Maximum atomic spin moment and maximum gap near the Fermi level for point defects in crystals that contain titanium

The table lists the maximum atomic spin moment and maximum gap near the Fermi level of 8 point defects in crystals that contain titanium, calculated with mBJ in VASP. Before these calculations, each structure was relaxed with PBE.

```json
[
  {"crystal": "Zr3TiO8", "crystal structure": "I-42m", "defect": "Li interstitial, cell of 25 atoms", "max. spin moment of an atom (μB)": 0.9, "max. gap near the Fermi level (eV)": 3.4},
  {"crystal": "TiSnPb2O6", "crystal structure": "I4mm", "defect": "8.33% F", "max. spin moment of an atom (μB)": 0.4, "max. gap near the Fermi level (eV)": 1.6},
  {"crystal": "SrTiO3", "crystal structure": "cubic perovskite", "defect": "25% V", "max. spin moment of an atom (μB)": 0.8, "max. gap near the Fermi level (eV)": 1.9},
  {"crystal": "TiMoBi2O8", "crystal structure": "C2", "defect": "O vacancy (site 2 of 4), cell of 23 atoms", "max. spin moment of an atom (μB)": 0.8, "max. gap near the Fermi level (eV)": 1.4},
  {"crystal": "Ba2ZrTiO6", "crystal structure": "Fm-3m", "defect": "16.7% N", "max. spin moment of an atom (μB)": 0.7, "max. gap near the Fermi level (eV)": 1.0},
  {"crystal": "Mg2TiGeO6", "crystal structure": "R3", "defect": "F interstitial, cell of 41 atoms", "max. spin moment of an atom (μB)": 0.2, "max. gap near the Fermi level (eV)": 3.9},
  {"crystal": "PbTiO3", "crystal structure": "P4mm", "defect": "25% Sb", "max. spin moment of an atom (μB)": 0.3, "max. gap near the Fermi level (eV)": 2.3},
  {"crystal": "TiSiO4", "crystal structure": "Cmmm", "defect": "Ti vacancy, cell of 23 atoms", "max. spin moment of an atom (μB)": 0.7, "max. gap near the Fermi level (eV)": 1.2}
]
```

No trend links the maximum gap near the Fermi level to the maximum atomic spin moment among the listed crystals. For the Li interstitial in Zr3TiO8 the maximum atomic spin moment is 0.9 μB, the largest maximum atomic spin moment listed. For the F interstitial in Mg2TiGeO6 it is 0.2 μB, the smallest maximum atomic spin moment listed.